# Table of minimum direct gaps: crystals of space group R-3m

Using GPAW at the HSE06@PBE level, I obtained the minimum direct gaps of 12 crystals of space group R-3m, as listed below. The structures used here had already been relaxed with r2SCAN. I did not calculate the mean atomic mass. It is fixed by the chemical formula alone.

```
crystal	mean atomic mass (u)	minimum direct gap (eV)
LaOF	57.97	6.499
Ba3Nb2O8	55.83	6.236
NaAsF4	28.98	5.431
NaLuS2	65.52	4.405
B6P	13.69	3.489
Ba2HgB2O6	53.90	3.373
Ga4Br7	76.20	2.913
CsPt2S3	103.21	2.226
RbPt2S3	95.30	2.182
KPt2S3	87.57	2.118
Ba2NF	76.92	1.998
NaPt2S3	84.89	1.874
```

In this table LaOF has the largest minimum direct gap, 6.499 eV, and NaPt2S3 the smallest, 1.874 eV. The mean atomic mass and the minimum direct gap tend to move in opposite directions: where the mean atomic mass is higher, the minimum direct gap is mostly smaller. The tendency does not hold for LaOF and B6P: although the mean atomic mass of LaOF (57.97 u) is higher than that of B6P (13.69 u), the minimum direct gap of LaOF (6.499 eV) is larger than that of B6P (3.489 eV). Averaged over the 3 crystals that contain oxygen, the minimum direct gap is 5.369 eV. The remaining crystals average 2.960 eV. When I follow one element down its group, the minimum direct gap increases without exception: NaPt2S3 1.874 eV, KPt2S3 2.118 eV, RbPt2S3 2.182 eV, CsPt2S3 2.226 eV.